Surface energy, ionisation energy and band gap across films that contain carbon

This table gives calculated surface energy, ionisation energy and band gap for 9 films that contain carbon. The calculations used PBE and were run in the unnamed code.

| crystal | crystal structure | film | surface energy (J/m²) | ionisation energy (eV) | band gap (eV) |
|---|---|---|---|---|---|
| Si3Ge2Sn2C3(11-20) | R3m | 7.3 Å | 0.778 | 4.5 | 0.162 |
| Ag4GeCS6(010) | Cm | 5.9 Å | 0.089 | 5.4 | 0.831 |
| Al2CS(11-20) | R3m | 8.7 Å | 1.164 | 4.6 | 0.625 |
| GeSn4C3(11-20) | R3m | 3.8 Å | 0.716 | 4.8 | 0.622 |
| Si2GeC(110) | Pmc2_1 | 15.1 Å | 0.503 | 4.9 | 0.651 |
| CO2(001) | P4_12_12 | 8.5 Å | -0.735 | 9.1 | 5.620 |
| Al2TeC(11-20) | R3m | 9.0 Å | 0.388 | 4.4 | 0.489 |
| K2PtC2(11-20) | P-3m1 | 5.2 Å | 0.266 | 1.3 | 0.663 |
| Si2GeSnC2(11-20) | P3m1 | 7.1 Å | 0.844 | 4.3 | 0.148 |

Of all entries, CO2(001) has the largest band gap (5.620 eV) and Si2GeSnC2(11-20) the smallest band gap (0.148 eV). Crystals with a larger band gap tend to have a lower surface energy. The tendency does not hold for Al2CS(11-20) and Si3Ge2Sn2C3(11-20). With 0.625 eV, Al2CS(11-20) has a larger band gap than Si3Ge2Sn2C3(11-20) (0.162 eV), while its surface energy, 1.164 J/m², is higher than that of Si3Ge2Sn2C3(11-20) (0.778 J/m²).